We report here the maximum zone-centre phonon frequency without LO shift, mean nearest-neighbour distance, bulk modulus and shear modulus of 6 crystals of space group Pm, each calculated with PET-OMAD-S in UPET 0.3.1.

```
crystal      max. phonon at Γ, no LO shift (cm⁻¹)  mean nearest-neighbour distance (Å)  bulk modulus (GPa)  shear modulus (GPa)
AlIn3Sb2As2                                325.51                                2.602                  50                23.42
AlSb3As3P                                  270.27                                2.616                  49                25.10
Al3InAs4                                   356.02                                2.474                  63                32.30
Ti3Al4Pt                                   373.87                                2.675                 124                58.32
ZrSi2GeO8                                  878.49                                1.837                 246               144.48
Ta2WCN2                                    755.72                                2.078                 309               167.16
```

A larger mean nearest-neighbour distance mostly goes together with a lower maximum zone-centre phonon frequency without LO shift. Exceptions do occur. Ti3Al4Pt has a larger mean nearest-neighbour distance than AlIn3Sb2As2 (2.675 Å against 2.602 Å), yet its maximum zone-centre phonon frequency without LO shift is higher (373.87 cm⁻¹ against 325.51 cm⁻¹). Of all entries, Ti3Al4Pt has the largest mean nearest-neighbour distance (2.675 Å) and ZrSi2GeO8 the smallest (1.837 Å).

It should be kept in mind that calculations of this kind say nothing about whether all of these crystals can be made. Several exist only on paper.